**Calculated band gap, ionisation energy and electron affinity of films with (010) faces**

The table below lists the band gap, ionisation energy and electron affinity of 16 films with (010) faces, calculated with PBEsol in Quantum ESPRESSO.

```
crystal,crystal structure,film,band gap (eV),ionisation energy (eV),electron affinity (eV)
K2SCl2O5(010),–,"11 Å, S at the surface",3.46,6.3,2.847
MgV2O6(010),C2/m,3.5 Å,2.50,7.4,4.921
Li2TiO3(010),C2/c,12.8 Å,1.96,6.4,4.476
TlBiCl4(010),Cmmm,10.1 Å,1.94,6.6,4.640
Al3InN4(010),Cm,6.4 Å,1.79,5.7,3.862
MgZnO2(010),Pmc2_1,16.8 Å,1.67,5.2,3.514
YIn2Cu3O6(010),C2/m,5.1 Å,0.90,4.8,3.892
Si5Ge(010),Imm2,"17.4 Å, H-capped",0.71,4.5,3.801
Sn3PbO8(010),Cmmm,6.8 Å,0.67,7.7,6.989
YIn2N3(010),Immm,4.8 Å,0.51,4.1,3.597
BiSbTe2S(010),Pm,14.7 Å,0.49,4.9,4.390
LiAuTe4(010),P2/c,13.1 Å,0.48,4.2,3.737
Sn2Pb3Te3Se2(010),Imm2,9.4 Å,0.36,4.2,3.874
ScInN2(010),C2/m,6.5 Å,0.32,4.4,4.078
SrCaSi(010),Pnma,9.8 Å,0.32,2.9,2.584
AlAuS3(010),Cc,22.5 Å,0.26,6.0,5.781
```

The electron affinity and the ionisation energy tend to rise together: where the electron affinity is larger, the ionisation energy is mostly higher too. One counterexample is ScInN2(010), whose electron affinity of 4.078 eV is larger than that of K2SCl2O5(010) (2.847 eV). Its ionisation energy of 4.4 eV is nevertheless lower than the 6.3 eV found for K2SCl2O5(010). Of all entries, Sn3PbO8(010) shows the highest ionisation energy and SrCaSi(010) the lowest, with values of 7.7 eV and 2.9 eV.